This table gives calculated values of the band gap, effective electron mass and effective hole mass for 10 crystals that contain indium. The calculations were carried out with SCAN in VASP. Structural relaxation was done separately, with PBEsol, before the properties were calculated. The mean atomic mass is not a result of the calculations. It follows directly from the chemical formula.

```
crystal      structure  band gap (eV)  electron mass (mₑ)  mean atomic mass (u)  hole mass (mₑ)
Al2Ga2InSb5       Imm2            0.4                0.04                    92             0.1
SrIn2P2       P6_3/mmc            0.7                0.10                    76             0.1
ScAl2In3N6          Cm            1.6                0.22                    44             1.2
ScGaInN3          Imm2            1.4                0.22                    45             0.8
Y3Al2InN6         P3m1            1.6                0.25                    43             0.5
AlGa2InO6        P-3m1            2.7                0.27                    38             1.9
Al5InAs4P2        Pmm2            1.5                0.31                    51             0.3
Y5InN6            C2/m            1.3                0.32                    54             0.5
Sc3InN4         I4/mmm            1.0                0.34                    38             0.5
Sc5InN6           C2/m            1.1                0.36                    35             0.5
```

The mean atomic mass and the effective electron mass tend to move in opposite directions: most crystals with a higher mean atomic mass have a smaller effective electron mass. A case that does not fit is that of Y5InN6 and ScAl2In3N6. The mean atomic mass is 54 u for Y5InN6 and 44 u for ScAl2In3N6, and the effective electron mass is 0.32 mₑ and 0.22 mₑ, so the crystal with the higher mean atomic mass here has the larger effective electron mass.